The table below lists the density of states near the Fermi level and Fermi velocity of 19 crystals of two elements, all calculated with WC in FLEUR. The atomic positions and cell shapes come from an earlier relaxation with PBEsol.

```
crystal           DOS within 0.2 eV of the Fermi level (states/eV per atom)  mean Fermi velocity (×10⁵ m/s)
NaIn2 (I4/mmm)                                                         0.32                           9.190
TiN (rock salt)                                                        0.40                           7.304
YMg (CsCl type)                                                        1.26                           3.004
CoNi (CsCl type)                                                       1.76                           2.243
MnAl (P4/mmm)                                                          0.54                           4.681
FeO (rock salt)                                                        0.64                           3.117
TiRu (WC type)                                                         0.97                           3.810
TiMo (Cmmm)                                                            1.14                           4.653
MoAs2 (I4/mmm)                                                         0.69                           5.401
CuMo (P4/mmm)                                                          0.69                           5.778
Fe3Co (Cmmm)                                                           0.95                           3.145
CrSe (NiAs type)                                                       0.88                           2.855
AlRu (CsCl type)                                                       0.77                           5.691
MoGe2 (I4/mmm)                                                         0.24                           4.001
Zn2Au (I4/mmm)                                                         0.25                          11.975
NiSn (R-3m)                                                            0.73                           5.303
TiNi (CsCl type)                                                       1.35                           3.484
IrRu (WC type)                                                         0.86                           5.637
PtSn (NiAs type)                                                       0.37                           9.663
```

The highest density of states near the Fermi level in the table is that of CoNi, at 1.76 states/eV per atom. At the other end stands MoGe2, with 0.24 states/eV per atom. If we order the crystals by Fermi velocity, the density of states near the Fermi level mostly falls along the list. A case that runs against it is CuMo, whose Fermi velocity of 5.778 ×10⁵ m/s exceeds the 4.001 ×10⁵ m/s of MoGe2, while its density of states near the Fermi level of 0.69 states/eV per atom is higher than the value for MoGe2, 0.24 states/eV per atom. Averaged over the 3 crystals that contain nickel, the density of states near the Fermi level is 1.28 states/eV per atom, against 0.69 states/eV per atom for the remaining crystals.